# Values of density of states near the Fermi level and substitution energy obtained for point defects in crystals that contain copper

Calculations with PBEsol in GPAW 26.7.0 gave the density of states near the Fermi level and substitution energy of 11 point defects in crystals that contain copper, which are collected in the table below.

```
crystal    crystal structure                      defect  DOS within 0.4 eV of the Fermi level (states/eV per atom)  substitution energy (eV)
Ga2Cu                 P4/mmm  Pb-doped, cell of 24 atoms                                                      0.279                     0.943
Al5Cu                   Cmmm  Co-doped, cell of 36 atoms                                                      0.381                    -0.541
Cu3Se2                  Cmm2   I-doped, cell of 30 atoms                                                      0.448                     0.280
Cu3AsSe4               I-42m  Sn-doped, cell of 32 atoms                                                      0.389                    -1.084
TaAl5CuMo             P4/mmm  Ga-doped, cell of 32 atoms                                                      0.362                     0.139
CuPtAsS2              Cmc2_1  Ni-doped, cell of 30 atoms                                                      0.293                     0.550
Ti2CuS4               spinel  Sn-doped, cell of 28 atoms                                                      0.398                     2.774
BaCu2AsP                I4mm  Sb-doped, cell of 25 atoms                                                      0.447                     0.352
Al3CoCu                 P3m1  Pt-doped, cell of 30 atoms                                                      0.338                    -1.488
Al2CuAu               P2_1/m  Pd-doped, cell of 32 atoms                                                      0.251                    -0.717
Al4CuRu                 R-3m  Cd-doped, cell of 24 atoms                                                      0.403                     0.862
```

The density of states near the Fermi level ranged from 0.251 states/eV per atom for Pd-doped Al2CuAu to 0.448 states/eV per atom for I-doped Cu3Se2. Across these crystals, the density of states near the Fermi level varied without any evident pattern with respect to the substitution energy.

Only neutral defects were considered, and the reference for exchanged atoms was the pure elements.